For 7 crystals of space group Pa-3, the Debye temperature and lattice parameter a have been calculated with rev-vdW-DF2, using VASP. The results are collected in the table below.

| crystal | elastic Debye temperature (K) | a (Å) |
|---|---|---|
| HfTe2 | 197 | 7.070 |
| TiTe2 | 226 | 6.812 |
| MgSe2 | 309 | 6.465 |
| TiSe2 | 295 | 6.297 |
| RuSe2 | 436 | 5.979 |
| TiS2 | 426 | 5.978 |
| WS2 | 354 | 5.898 |

The values of Debye temperature are bounded by those of RuSe2 and HfTe2, at 436 K and 197 K respectively. Crystals with a larger lattice parameter a tend to have a lower Debye temperature, although the relation is not strict. The comparison of RuSe2 with WS2 runs against this tendency. Although the lattice parameter a of RuSe2 is larger, at 5.979 Å compared with 5.898 Å, its Debye temperature of 436 K is higher than the 354 K of WS2. The series TiS2 426 K, TiSe2 295 K, TiTe2 226 K differs only in one element, taken from successive rows of the same group. Its Debye temperature falls throughout.